Below are densities of states near the Fermi level for 13 crystals of two elements, as obtained from calculations with rSCAN in GPAW 26.7.0. The geometries were taken from a previous relaxation with r2SCAN. The mean atomic mass follows directly from the composition and is not a calculation result.

| crystal | DOS within 0.2 eV of the Fermi level (states/eV per atom) | mean atomic mass (u) |
|---|---|---|
| LuBi (rock salt) | 0.117 | 192 |
| HfSe (WC type) | 0.077 | 129 |
| InS (CsCl type) | 0.236 | 73 |
| CuBi (rock salt) | 0.452 | 136 |
| YHg (CsCl type) | 0.840 | 145 |
| LaMg3 (Fm-3m) | 0.464 | 53 |
| ScAl2 (cubic Laves) | 0.579 | 33 |
| Cu3Te2 (P4mm) | 0.398 | 89 |
| MoSi2 (I4/mmm) | 0.071 | 51 |
| NbW (P4/nmm) | 0.642 | 138 |
| PdGe (Pnma) | 0.232 | 90 |
| PtGe2 (Pnnm) | 0.353 | 113 |
| SnC5 (P3m1) | 0.143 | 30 |

YHg has the highest density of states near the Fermi level, at 0.840 states/eV per atom. MoSi2 has the lowest, at 0.071 states/eV per atom. No clear relation between mean atomic mass and density of states near the Fermi level is seen in this table.